With PBE+D3(BJ) in the unnamed code, the maximum shift of a host atom, maximum gap near the Fermi level and defect formation energy were calculated for 6 point defects in crystals that contain iodine. The table collects the results.

| crystal | crystal structure | defect | max. shift of a host atom (Å) | max. gap near the Fermi level (eV) | defect formation energy (eV) |
|---|---|---|---|---|---|
| NbI2O | C2 | Nb vacancy, cell of 31 atoms | 0.465 | 0.4 | 5.4 |
| BiSb2I2Br | Pmn2_1 | I interstitial, cell of 37 atoms | 2.447 | 0.4 | −0.6 |
| Bi2I5Br | Cm | Bi interstitial, cell of 25 atoms | 1.931 | 0.9 | 1.5 |
| Sb2SeSI2 | P2_1/m | Se-on-S antisite, cell of 24 atoms | 0.063 | 1.3 | 0.2 |
| CdPbI4 | R-3m | I vacancy (next to 3 Cd), cell of 23 atoms | 0.222 | 1.7 | 3.1 |
| NaI | rock salt | I vacancy, cell of 31 atoms | 0.117 | 2.7 | 1.0 |

The largest maximum shift of a host atom in the table belongs to the I interstitial in BiSb2I2Br, at 2.447 Å, and the smallest to the Se-on-S antisite in Sb2SeSI2, at 0.063 Å. Across the table, a smaller maximum gap near the Fermi level is mostly found in crystals whose maximum shift of a host atom is larger. One exception is the Bi interstitial in Bi2I5Br: its maximum shift of a host atom is larger than that of the Nb vacancy in NbI2O (1.931 Å against 0.465 Å), yet its maximum gap near the Fermi level is larger, at 0.9 eV against 0.4 eV. All defects are taken as neutral. Their energies refer to exchange of atoms with the pure elements.